Mean nearest-neighbour distance and surface energy of films that contain tantalum

Listed: 14 films that contain tantalum, with their mean nearest-neighbour distance and surface energy from PET-OMAD-S calculations in UPET 0.3.1.

<table>
<tr><th>crystal</th><th>crystal structure</th><th>film</th><th>mean nearest-neighbour distance (Å)</th><th>surface energy (J/m²)</th></tr>
<tr><td>LiTaO3(11-20)</td><td>R3c</td><td>5.2 Å</td><td>1.86</td><td>1.136</td></tr>
<tr><td>TaInO4(001)</td><td>P2/c</td><td>10.3 Å</td><td>1.94</td><td>1.437</td></tr>
<tr><td>Ta2Nb2C3(11-20)</td><td>R3m</td><td>4.7 Å</td><td>2.08</td><td>3.352</td></tr>
<tr><td>ZrTaC2(11-20)</td><td>R-3m</td><td>6.4 Å</td><td>2.10</td><td>3.516</td></tr>
<tr><td>Ta2C(11-20)</td><td>R-3m</td><td>7.7 Å</td><td>2.11</td><td>3.571</td></tr>
<tr><td>Ta5NbC6(100)</td><td>C2/m</td><td>14.2 Å</td><td>2.17</td><td>3.472</td></tr>
<tr><td>TaNb2C3(001)</td><td>Immm</td><td>19.0 Å</td><td>2.18</td><td>3.139</td></tr>
<tr><td>TaAgS3(110)</td><td>Cmcm</td><td>6.5 Å</td><td>2.41</td><td>0.881</td></tr>
<tr><td>TaSiAs(100)</td><td>P4/nmm</td><td>3.5 Å</td><td>2.48</td><td>1.705</td></tr>
<tr><td>Ta2WSi6(001)</td><td>C222</td><td>13.1 Å</td><td>2.54</td><td>2.155</td></tr>
<tr><td>Ti3Ta3Cu2Ru4(10-10)</td><td>P-3m1</td><td>11.4 Å</td><td>2.56</td><td>2.296</td></tr>
<tr><td>TaAlOs2(110)</td><td>Heusler</td><td>8.7 Å</td><td>2.61</td><td>2.972</td></tr>
<tr><td>TaNbGa6(010)</td><td>C2/m</td><td>9.6 Å</td><td>2.62</td><td>1.504</td></tr>
<tr><td>TaNbSb2(100)</td><td>Imm2</td><td>3.7 Å</td><td>2.74</td><td>1.479</td></tr>
</table>

Mean nearest-neighbour distance and surface energy appear unrelated in these data. Of all entries, Ta2C(11-20) has the highest surface energy and TaAgS3(110) the lowest: 3.571 J/m² and 0.881 J/m².